Each row gives the calculated mean nearest-neighbour distance and minimum direct gap of one of 6 films with (100) faces that contain oxygen (PBE+D3(BJ), CP2K 2026.2).

```
crystal        crystal structure    film  mean nearest-neighbour distance (Å)  minimum direct gap (eV)
AlInO3(100)                 C2/m  12.8 Å                               1.8545                    2.432
GeO2(100)                 rutile   6.6 Å                               1.8743                    2.026
Zn3SO2(100)                 Imm2   5.2 Å                               1.9841                    1.974
GeSnO4(100)              P-42_1m   9.2 Å                               1.9197                    1.298
SnO2(100)                 rutile  12.1 Å                               2.0702                    1.106
LaBiSe2O(100)             P4/nmm   8.2 Å                               2.5409                    0.686
```

Crystals with a larger mean nearest-neighbour distance mostly have a smaller minimum direct gap. Compare Zn3SO2(100) and GeSnO4(100): the mean nearest-neighbour distance is 1.9841 Å against 1.9197 Å, so larger for Zn3SO2(100), but the minimum direct gap of Zn3SO2(100), 1.974 eV, is larger than the 1.298 eV of GeSnO4(100). The minimum direct gap ranges from 0.686 eV for LaBiSe2O(100) to 2.432 eV for AlInO3(100).